The following table contains 10 point defects in crystals that contain platinum. For each, the density of states near the Fermi level, change in volume per atom and distance to the site's neighbours were computed with PBEsol in the unnamed code.

| crystal | crystal structure | defect | DOS within 0.4 eV of the Fermi level (states/eV per atom) | change in volume (%) | mean distance to neighbours (Å) |
|---|---|---|---|---|---|
| Al3Pt2 | P-3m1 | Sn-doped, cell of 45 atoms | 0.18 | 1.022 | 2.8811 |
| Pt | fcc | Sb-doped, cell of 27 atoms | 1.34 | 1.084 | 2.7840 |
| ThLaPt4Si4 | Cmmm | As-doped, cell of 30 atoms | 0.42 | 2.170 | 2.7715 |
| Pt5Rh3 | I4/mmm | Ag-doped, cell of 32 atoms | 1.54 | 0.260 | 2.7505 |
| Pt3Rh | Cu3Au type | 16.7% Pd | 1.58 | −0.504 | 2.7417 |
| Ti3PtSi4 | Pm | Ta-doped, cell of 32 atoms | 0.61 | 0.317 | 2.6424 |
| CoPtSiGe | Pmc2_1 | Ga-doped, cell of 32 atoms | 0.30 | 1.900 | 2.6274 |
| BaPtSi3 | I4mm | Au-doped, cell of 25 atoms | 0.32 | 0.910 | 2.5598 |
| Co13Pt3 | P-6m2 | Fe-doped, cell of 48 atoms | 1.03 | −0.756 | 2.5118 |
| CoPtO2 | R-3m | P-doped, cell of 28 atoms | 0.58 | 3.333 | 2.0523 |

No clear relation between the distance to the site's neighbours and the change in volume per atom can be seen in this table. The largest distance to the site's neighbours in the table belongs to Sn-doped Al3Pt2 (2.8811 Å), the smallest to P-doped CoPtO2 (2.0523 Å).